Here we compare 13 magnesium-doped crystals. For each, the table gives the distance to the site's neighbours and change in volume per atom. These were calculated with r2SCAN, using the unnamed code.

| crystal | crystal structure | defect | mean distance to neighbours (Å) | change in volume (%) |
|---|---|---|---|---|
| Si4Ge2C | Cm | Mg-doped, cell of 28 atoms | 2.11 | 1.19 |
| TiSi2 | Fddd | Mg-doped, cell of 36 atoms | 2.76 | 1.15 |
| Si10GeC | Cm | Mg-doped, cell of 36 atoms | 2.57 | 1.11 |
| GaP | wurtzite | Mg-doped, cell of 36 atoms | 2.47 | 0.93 |
| Al3Ga4Sb7 | R3m | Mg-doped, cell of 42 atoms | 2.76 | 0.70 |
| LaAg2 | Imma | Mg-doped, cell of 24 atoms | 3.19 | 0.64 |
| BaSi2 | Pnma | Mg-doped, cell of 24 atoms | 2.68 | 0.46 |
| InP | rock salt | Mg-doped, cell of 32 atoms | 2.76 | -0.44 |
| InAuGe2N4 | I-4 | Mg-doped, cell of 32 atoms | 2.17 | -0.57 |
| CdSe | zinc blende | Mg-doped, cell of 32 atoms | 2.58 | -0.58 |
| CdS | wurtzite | Mg-doped, cell of 36 atoms | 2.46 | -0.61 |
| Si2Ge3Sn | P3m1 | Mg-doped, cell of 48 atoms | 2.54 | -0.74 |
| Zn2Cd3S5 | Cm | Mg-doped, cell of 30 atoms | 2.44 | -0.76 |

The distance to the site's neighbours is largest for Mg-doped LaAg2 (3.19 Å). It is smallest for Mg-doped Si4Ge2C (2.11 Å). The distance to the site's neighbours and the change in volume per atom show no clear relation in this table. Among the crystals that contain germanium, 4 in all, the mean distance to the site's neighbours is 2.35 Å. Among the remaining ones it is 2.68 Å.